Worked example: volume per atom, density and band gap of crystals of space group P-62m

For this exercise, 10 crystals of space group P-62m were calculated with PBE+D3 in CP2K 2026.2, and the table gives their volume per atom, density and band gap. Unlike the other columns, the mean atomic mass comes straight from the formula and not from the calculations.

| crystal | volume per atom (Å³) | mean atomic mass (u) | density (g/cm³) | band gap (eV) |
|---|---|---|---|---|
| PbBi5 | 31.4 | 208.68 | 11.05 | 0.00 |
| Ag4Te6CO | 24.6 | 102.09 | 6.90 | 0.00 |
| BaLiBi | 34.0 | 117.75 | 5.75 | 0.47 |
| Li4Te6CO | 23.0 | 68.45 | 4.93 | 0.00 |
| AlB5As6 | 19.7 | 44.21 | 3.73 | 0.44 |
| NaSrP | 25.3 | 47.19 | 3.10 | 1.32 |
| K5AgSe3 | 35.6 | 60.03 | 2.80 | 1.10 |
| K5CuSe3 | 34.9 | 55.11 | 2.63 | 0.59 |
| AlB5N6 | 9.9 | 13.76 | 2.30 | 3.38 |
| AlB5P6 | 17.1 | 22.24 | 2.15 | 0.51 |

Crystals with a larger band gap mostly have a lower density. Not every pair follows this. Although NaSrP has a larger band gap than AlB5P6 (1.32 eV against 0.51 eV), its density is higher (3.10 g/cm³ against 2.15 g/cm³). A mean band gap of 1.44 eV is found for the 3 crystals that contain boron, and one of 0.50 eV for the rest.

As a rule, PBE+D3 underestimates band gaps compared with measurement.